Computed outward shift of the neighbours, maximum shift of a host atom and defect formation energy for a set of point defects in crystals that contain tantalum

Calculations with PBEsol in the unnamed code give the outward shift of the neighbours, maximum shift of a host atom and defect formation energy of the 17 point defects in crystals that contain tantalum listed below.

```
crystal,crystal structure,defect,mean outward shift of neighbours (Å),max. shift of a host atom (Å),defect formation energy (eV)
Sr3TaAl3Si2O14,P321,"O vacancy (next to 1 Al and 1 Ta), cell of 45 atoms",-0.08,0.212,6.170
KLiTa2O6,R3,"O vacancy (4-fold site), cell of 29 atoms",0.11,0.880,6.083
TaWMo,I4mm,"W vacancy, cell of 26 atoms",-0.02,0.078,4.142
Hf5TaCN5,P3m1,"N vacancy (site 3 of 5), cell of 35 atoms",0.05,0.073,3.210
TaSn2SeS5,–,"Sn vacancy, sheet, cell of 35 atoms",0.17,0.515,3.185
Ta3Nb,Fm-3m,"Ta vacancy (next to 8 Ta), cell of 31 atoms",-0.13,0.133,3.116
Zr2HfTaS8,–,"S vacancy (site 2 of 4), sheet, cell of 23 atoms",0.36,0.436,2.894
TaMo3Se8,–,"Se vacancy (site 4 of 4), sheet, cell of 35 atoms",-0.07,0.189,2.658
Ta4Ru3W,I4/mmm,"Ta vacancy, cell of 31 atoms",-0.01,0.092,2.024
Ta2WC3,Cmcm,"W-on-Ta antisite (site 2 of 2), cell of 24 atoms",-0.01,0.051,1.718
Ti2TaNbRu4,P4/mmm,"Ru-on-Ti antisite (site 2 of 2), cell of 32 atoms",0.11,0.160,1.441
Ta2O5,Cm,"O vacancy (site 11 of 11), cell of 41 atoms",-0.05,0.189,0.614
TiTaNbO6,C2/m,"Nb-on-Ta antisite (site 1 of 2), cell of 36 atoms",0.01,0.070,0.609
TaV4Mo,F-43m,"Mo-on-Ta antisite, cell of 24 atoms",-0.01,0.015,0.525
TaWMo2N4,P-6m2,"W-on-Mo antisite, cell of 32 atoms",-0.01,0.021,0.481
ZrHfTa2N2,P4mm,"Ta-on-Hf antisite, cell of 24 atoms",-0.04,0.043,0.423
TaNb3V2C6,C2/m,"V-on-Nb antisite (site 1 of 2), cell of 36 atoms",-0.05,0.055,0.388
```

The O vacancy in Sr3TaAl3Si2O14 has the highest defect formation energy in the table, 6.170 eV, and the V-on-Nb antisite in TaNb3V2C6 has the lowest, at 0.388 eV. Crystals with a larger maximum shift of a host atom mostly have a higher defect formation energy as well. The tendency does not hold for the O vacancy in Ta2O5 and the N vacancy in Hf5TaCN5. The maximum shift of a host atom of the O vacancy in Ta2O5 is larger (0.189 Å against 0.073 Å), but its defect formation energy is lower (0.614 eV against 3.210 eV). Defect energies here are for neutral defects, with atoms exchanged against the pure elements.